# Calculated surface energy, mean nearest-neighbour distance and work function for films with (001) faces

The table lists the surface energy, mean nearest-neighbour distance and work function of 7 films with (001) faces, all calculated with PBE in Quantum ESPRESSO 7.5.

| crystal | crystal structure | film | surface energy (J/m²) | mean nearest-neighbour distance (Å) | work function (eV) |
|---|---|---|---|---|---|
| LaTe(001) | rock salt | 16.2 Å | 0.353 | 3.186 | 2.9 |
| Cd(001) | fcc | 9.0 Å | 0.471 | 3.191 | 4.0 |
| YAs(001) | rock salt | 14.6 Å | 0.651 | 2.876 | 4.0 |
| Ag(001) | fcc | 8.3 Å | 0.827 | 2.904 | 4.2 |
| Zr(001) | fcc | 11.3 Å | 1.404 | 3.104 | 3.8 |
| WO2(001) | rutile | 6.8 Å | 1.542 | 1.942 | 4.0 |
| W2MoSi6(001) | Immm | 9.7 Å | 2.693 | 2.572 | 4.9 |

W2MoSi6(001) has the highest surface energy in the table, 2.693 J/m², while LaTe(001) has the lowest, 0.353 J/m². On the whole, the crystals with a higher surface energy are the ones with a smaller mean nearest-neighbour distance. Take Zr(001) and YAs(001): the surface energy is higher for Zr(001) (1.404 J/m² against 0.651 J/m²), but the mean nearest-neighbour distance is larger (3.104 Å against 2.876 Å).